**Debye temperature and formation energy of crystals of three elements**

This section reports the Debye temperature and formation energy of 11 crystals of three elements. The values were computed at the PBEsol level using VASP.

| crystal | elastic Debye temperature (K) | formation energy (eV/atom) |
|---|---|---|
| ZnPbTe2 (R-3m) | 172.13 | -0.24 |
| B4P3N (Cm) | 1093.70 | -0.31 |
| TaNiGe (P6_3mc) | 378.67 | -0.40 |
| Al4GaP5 (Imm2) | 505.40 | -0.54 |
| Sc3SnB (Pm-3m) | 490.60 | -0.64 |
| LiAl2Pt (Heusler) | 412.73 | -0.84 |
| Ti2PtSi2 (P4/mbm) | 494.15 | -0.97 |
| HfZnN2 (I4_1/amd) | 465.65 | -1.07 |
| Li3TaS4 (P-43m) | 177.66 | -1.15 |
| GeSnO4 (Cmmm) | 602.02 | -1.74 |
| CsNaF2 (P4/mmm) | 230.89 | -2.47 |

The Debye temperature ranges from 172.13 K for ZnPbTe2 to 1093.70 K for B4P3N. There is no discernible relation between the formation energy and the Debye temperature in these data.